A look at net spin moments per atom in crystals that contain cobalt

None of the values below were measured. The net spin moments per atom of these 11 crystals that contain cobalt were calculated with PBEsol in FLEUR. Before these calculations, the crystal structures had been relaxed with PBE. Of all the numbers in the table, only the mean atomic mass is fixed by the formula instead of calculated.

```
crystal,structure,net moment per atom (μB),mean atomic mass (u)
Fe2Co3Au3,Pmmm,1.37,109.9
Co2AgPd,P-6m2,1.00,83.0
CoRu,Cmme,1.13,80.0
AlCoAg2,Heusler,0.34,75.4
InFeCo2,P4/mmm,1.30,72.1
Co3Rh,Cu3Au type,1.48,69.9
CoCu,I4_1/amd,0.82,61.2
Co3NiCu2,C2/m,0.91,60.4
ScCo2,cubic Laves,0.57,54.3
CoO,R-3m,0.00,37.5
Fe2CoNiB4,Pm,0.17,34.1
```

By and large, the higher the mean atomic mass, the larger the net spin moment per atom. The tendency has exceptions, among them Co2AgPd and Co3Rh. Although the mean atomic mass of Co2AgPd is higher, at 83.0 u against 69.9 u, its net spin moment per atom is smaller: 1.00 μB against 1.48 μB. Co3Rh tops the list for net spin moment per atom with 1.48 μB, while CoO comes last with 0.00 μB.